### Summary of volume per atom and minimum optical phonon frequency for crystals of space group P4/mmm

The following table gives the volume per atom and minimum optical phonon frequency of 12 crystals of space group P4/mmm, as calculated in CP2K with PBEsol.

| crystal | volume per atom (Å³) | min. optical phonon at Γ (cm⁻¹) |
|---|---|---|
| Hg2Pt | 22.141 | 51.9 |
| CoPdSi4 | 14.114 | 155.9 |
| Sc2ZnPb | 21.119 | 85.8 |
| Ca6BiPCl6 | 28.233 | 45.4 |
| Co2AuSn | 14.404 | 84.1 |
| Al4Ni3Ru | 12.228 | 153.7 |
| InBiN2 | 15.219 | 72.9 |
| InSb | 28.957 | 28.8 |
| AuPt | 16.015 | 106.3 |
| CoNiSi4 | 12.740 | 174.3 |
| BaPd2Sb2 | 25.754 | 34.2 |
| CoPtSi4 | 14.190 | 142.4 |

In most cases, a larger volume per atom goes together with a lower minimum optical phonon frequency. One exception: Sc2ZnPb has a larger volume per atom than InBiN2 (21.119 Å³ against 15.219 Å³), while the minimum optical phonon frequency of Sc2ZnPb is higher (85.8 cm⁻¹ against 72.9 cm⁻¹). The minimum optical phonon frequency ranges from 28.8 cm⁻¹ for InSb to 174.3 cm⁻¹ for CoNiSi4. Of the crystals in the table, 3 contain silicon. Their mean minimum optical phonon frequency is 157.5 cm⁻¹, while the remaining crystals average 73.7 cm⁻¹. Although Co2AuSn and CoPtSi4 share almost the same volume per atom (14.404 Å³ against 14.190 Å³), the minimum optical phonon frequency of Co2AuSn is 84.1 cm⁻¹ and that of CoPtSi4 is 142.4 cm⁻¹.